Maximum zone-centre phonon frequency without LO shift and band gap in crystals that contain tellurium

The table holds calculated maximum zone-centre phonon frequency without LO shift and band gap. It covers 8 crystals that contain tellurium. The calculations used PBEsol in the unnamed code.

```
crystal,structure,"max. phonon at Γ, no LO shift (cm⁻¹)",band gap (eV)
MgPb2TeO6,Fm-3m,754,2.548
CaTe,NiAs type,251,1.476
Zn4Te3Se,P-4m2,209,1.065
Zn2TeSe,R3m,212,0.510
Hg3Pb3Te4Se2,P3m1,155,0.188
ZrTaTe2Se2,P2/m,242,0.000
ZnPb2Te2Se,I4/mmm,205,0.000
SnPbTeS,Pmm2,148,0.000
```

The maximum zone-centre phonon frequency without LO shift and the band gap tend to rise together. A higher maximum zone-centre phonon frequency without LO shift usually comes with a larger band gap. Compare ZrTaTe2Se2 and Zn4Te3Se. The maximum zone-centre phonon frequency without LO shift of ZrTaTe2Se2 is higher: 242 cm⁻¹ against 209 cm⁻¹. But its band gap is smaller: 0.000 eV against 1.065 eV. A close maximum zone-centre phonon frequency without LO shift does not imply a close band gap. For Zn4Te3Se the values are 209 cm⁻¹ and 1.065 eV. For ZnPb2Te2Se they are 205 cm⁻¹ and 0.000 eV. Crystals that contain selenium: 5 entries, mean band gap 0.353 eV. All others: mean band gap 1.341 eV.